Exercise: density and mean nearest-neighbour distance for a set of crystals of space group Pmma

The density and mean nearest-neighbour distance of 9 crystals of space group Pmma appear in the table that follows. They come from calculations with HSE06, carried out in the unnamed code. The mean atomic mass column is obtained from the formula alone, not from the computed results.

| crystal | density (g/cm³) | mean nearest-neighbour distance (Å) | mean atomic mass (u) |
|---|---|---|---|
| SnSb | 7.13 | 3.0568 | 120.23 |
| InAg | 8.94 | 2.9847 | 111.34 |
| AlCuPd2 | 9.16 | 2.5669 | 75.84 |
| NiMo | 10.09 | 2.5652 | 77.32 |
| CoMo | 10.37 | 2.5503 | 77.44 |
| TaNbN2 | 11.97 | 2.1956 | 75.47 |
| TaNbPd2 | 12.34 | 2.6870 | 121.67 |
| PtMo | 16.22 | 2.7122 | 145.52 |
| RuW | 16.26 | 2.6586 | 142.45 |

Of all the crystals listed, SnSb has the largest mean nearest-neighbour distance (3.0568 Å) and TaNbN2 the smallest (2.1956 Å). As a general tendency, where the mean atomic mass is higher, the mean nearest-neighbour distance is larger too. Compare RuW with InAg. The mean atomic mass of RuW is higher (142.45 u against 111.34 u), while its mean nearest-neighbour distance is smaller (2.6586 Å against 2.9847 Å).